Calculated electron affinity, surface energy, band gap and ionisation energy for films with (110) faces

Here we look at 13 films with (110) faces. For each one, the table gives the electron affinity, surface energy, band gap and ionisation energy as calculated with LDA using SIESTA.

| crystal | crystal structure | film | electron affinity (eV) | surface energy (J/m²) | band gap (eV) | ionisation energy (eV) |
|---|---|---|---|---|---|---|
| CaTe(110) | rock salt | 6.7 Å | 2.9 | 0.9 | 0.8 | 3.8 |
| NaH(110) | rock salt | 11.9 Å | 1.4 | 0.6 | 2.6 | 4.0 |
| MgO(110) | rock salt | 18.0 Å | 2.4 | 2.7 | 2.2 | 4.6 |
| InSb(110) | zinc blende | 9.1 Å | 3.9 | 0.5 | 0.8 | 4.6 |
| CuBr(110) | zinc blende | 4.0 Å | 2.8 | 0.3 | 2.0 | 4.8 |
| LiTeH(110) | Pmc2_1 | 11.2 Å | 3.1 | 0.2 | 2.0 | 5.0 |
| InAs(110) | zinc blende | 8.8 Å | 4.2 | 0.6 | 0.9 | 5.1 |
| MgGeAs2(110) | I-42d | 6.3 Å | 4.8 | 0.8 | 0.4 | 5.2 |
| InCuSe2(110) | I-42d | 6.1 Å | 4.7 | 0.5 | 0.7 | 5.5 |
| InAlN2(110) | I-42d | 9.9 Å | 4.3 | 2.2 | 1.2 | 5.5 |
| SnO2(110) | rutile | 13.5 Å | 7.1 | 1.3 | 0.6 | 7.8 |
| HfSiO4(110) | I4_1/amd | 9.3 Å | 3.6 | 1.8 | 4.5 | 8.1 |
| SiO2(110) | C222_1 | 4.3 Å | 3.0 | 0.8 | 5.7 | 8.7 |

Next, compare band gap and electron affinity. In this table, a larger band gap usually goes along with a smaller electron affinity. Exceptions do occur, such as HfSiO4(110) compared with CuBr(110). With 4.5 eV against 2.0 eV, HfSiO4(110) has the larger band gap, but its electron affinity (3.6 eV) is larger than that of CuBr(110) (2.8 eV). Among these crystals, SiO2(110) has the largest band gap (5.7 eV). The smallest value, 0.4 eV, is found for MgGeAs2(110). The 4 crystals that contain oxygen have a mean band gap of 3.2 eV. For the others, the mean is 1.3 eV.